**Crystals of space group I4mm: heat capacity at 300 K and birefringence**

The rows hold 6 crystals of space group I4mm. Their heat capacity at 300 K and birefringence are calculated values, obtained with PBEsol in VASP. Mean atomic mass comes from the formula alone, not from the calculations.

| crystal | isobaric heat capacity at 300 K (J/(K·mol of atoms)) | mean atomic mass (u) | birefringence, extraordinary less ordinary index |
|---|---|---|---|
| K4Li4Se3S | 23.77 | 37.76 | -0.0460 |
| K4Li4SeS3 | 23.48 | 29.94 | -0.0376 |
| Sr4H4Br3Cl | 19.24 | 52.47 | 0.0090 |
| Sr4H4BrCl3 | 19.02 | 45.06 | 0.0028 |
| K4Li4Te3S | 24.19 | 49.92 | -0.0671 |
| K4Li4TeS3 | 23.73 | 33.99 | -0.0415 |

The heat capacity at 300 K ranges from 19.02 J/(K·mol of atoms) for Sr4H4BrCl3 to 24.19 J/(K·mol of atoms) for K4Li4Te3S. Heat capacity at 300 K and birefringence run in opposite directions, as a rule. A higher heat capacity at 300 K mostly comes with a lower birefringence. Sr4H4Br3Cl breaks the tendency. With 19.24 J/(K·mol of atoms), its heat capacity at 300 K is higher than the 19.02 J/(K·mol of atoms) of Sr4H4BrCl3. Its birefringence of 0.0090 is higher than the 0.0028 of Sr4H4BrCl3.